Calculated density of states near the Fermi level and defect formation energy of point defects in crystals that contain nickel

Calculations with PBEsol in GPAW 26.7.0 gave the density of states near the Fermi level and defect formation energy of 13 point defects in crystals that contain nickel. These values are collected in the table.

| crystal | crystal structure | defect | DOS within 0.4 eV of the Fermi level (states/eV per atom) | defect formation energy (eV) |
|---|---|---|---|---|
| NiPtTe2 | R3m | Pt vacancy, cell of 27 atoms | 0.5 | 1.1 |
| NiSi | P2_13 | Ni-on-Si antisite, cell of 32 atoms | 0.3 | −2.3 |
| NiSbS | P2_13 | Sb-on-S antisite, cell of 24 atoms | 0.4 | 1.2 |
| InNi2AuBi | P3m1 | Bi-on-Ni antisite (next to 3 Au, 3 Bi, 2 In and 3 Ni), cell of 30 atoms | 0.5 | 2.3 |
| BaNi2P4 | I4/mmm | Ba vacancy, cell of 27 atoms | 0.4 | 4.0 |
| NiP3 | Im-3 | P vacancy, cell of 31 atoms | 0.4 | 1.3 |
| TlNi2S2 | I4/mmm | Ni-on-S antisite, cell of 25 atoms | 0.9 | 2.2 |
| NiRhAs | P4/nmm | As-on-Ni antisite, cell of 24 atoms | 0.4 | 3.7 |
| Co3NiSi8 | Cmmm | Co vacancy (site 2 of 2), cell of 23 atoms | 0.3 | 2.8 |
| Al2Ni | I4/mmm | Ni vacancy, cell of 26 atoms | 0.3 | 1.8 |
| CoNiSi4 | P4/mmm | Co vacancy, cell of 23 atoms | 0.2 | 3.2 |
| MnNi2Si | Heusler | Si vacancy, cell of 31 atoms | 0.7 | 3.0 |
| NiH | rock salt | H vacancy, cell of 31 atoms | 0.5 | 0.3 |

The Ba vacancy in BaNi2P4 has the highest defect formation energy in the table, at 4.0 eV. The Ni-on-Si antisite in NiSi has the lowest, at −2.3 eV. Knowing the density of states near the Fermi level of a crystal in this table says little about its defect formation energy.

Each defect is neutral. Its energy assumes that atoms go to or come from the pure elements.